The following 12 point defects in crystals that contain antimony were calculated with rVV10. The program was the unnamed code. The table shows their distance to the site's neighbours and substitution energy.

| crystal | crystal structure | defect | mean distance to neighbours (Å) | substitution energy (eV) |
|---|---|---|---|---|
| Sn2Sb2Te4S | P-3m1 | Se-doped, cell of 36 atoms | 3.12 | −0.28 |
| BiSb5Te6Se3 | Cm | Cd-doped, cell of 30 atoms | 3.02 | 0.04 |
| SbTe | P-3m1 | As-doped, cell of 48 atoms | 3.07 | 0.36 |
| Sb2AsS2 | C2/m | Bi-doped, cell of 30 atoms | 2.92 | 0.25 |
| GeBiSb3Se7 | P3m1 | Sn-doped, cell of 48 atoms | 2.97 | −0.12 |
| ScGeSbTe4 | R3m | Hg-doped, cell of 28 atoms | 3.20 | 0.15 |
| AlGe2SbTe5 | P3m1 | Zn-doped, cell of 36 atoms | 3.17 | 0.35 |
| SbAs3Te6 | P2_1/m | P-doped, cell of 40 atoms | 2.85 | 0.44 |
| GeSb2Te4 | R3m | Zn-doped, cell of 28 atoms | 2.66 | −0.30 |
| Bi4Sb2Te9 | C2/m | Sc-doped, cell of 30 atoms | 3.01 | −2.54 |
| Ge2Sb2Te5 | P-3m1 | Cr-doped, cell of 36 atoms | 2.86 | 0.28 |
| Al2SbP | P-4m2 | Si-doped, cell of 32 atoms | 2.44 | 0.86 |

The distance to the site's neighbours spans a range from 2.44 Å for Si-doped Al2SbP to 3.20 Å for Hg-doped ScGeSbTe4. Here the distance to the site's neighbours does not follow the substitution energy in any clear way. The 9 crystals that contain tellurium have a mean distance to the site's neighbours of 3.00 Å. For the others, the mean is 2.78 Å. Each defect is neutral. Its energy is stated for atoms exchanged with the pure elements.